The table below lists the Fermi velocity and maximum atomic spin moment of 6 crystals of space group Imm2. I calculate all values with revTPSS in VASP 6.6.1. These values use structures that I first relax with PBEsol.

```json
[
  {"crystal": "CoNiCu2", "mean Fermi velocity (×10⁵ m/s)": 3.78, "max. spin moment of an atom (μB)": 1.715},
  {"crystal": "CoCu3", "mean Fermi velocity (×10⁵ m/s)": 2.93, "max. spin moment of an atom (μB)": 1.388},
  {"crystal": "FeCoPd", "mean Fermi velocity (×10⁵ m/s)": 2.75, "max. spin moment of an atom (μB)": 2.801},
  {"crystal": "CoRu3", "mean Fermi velocity (×10⁵ m/s)": 4.10, "max. spin moment of an atom (μB)": 0.752},
  {"crystal": "FeCoPt", "mean Fermi velocity (×10⁵ m/s)": 2.92, "max. spin moment of an atom (μB)": 2.778},
  {"crystal": "CoAg3", "mean Fermi velocity (×10⁵ m/s)": 3.81, "max. spin moment of an atom (μB)": 1.910}
]
```

As a rule, though not a strict one, a crystal with a higher Fermi velocity has a smaller maximum atomic spin moment. Compare CoAg3 with CoCu3. The Fermi velocity is 3.81 ×10⁵ m/s for CoAg3 and 2.93 ×10⁵ m/s for CoCu3. The maximum atomic spin moment is 1.910 μB and 1.388 μB. So CoAg3 has the higher Fermi velocity and yet the larger maximum atomic spin moment. CoCu3 and FeCoPt have nearly the same Fermi velocity, 2.93 ×10⁵ m/s and 2.92 ×10⁵ m/s, but their maximum atomic spin moment differs clearly: 1.388 μB against 2.778 μB.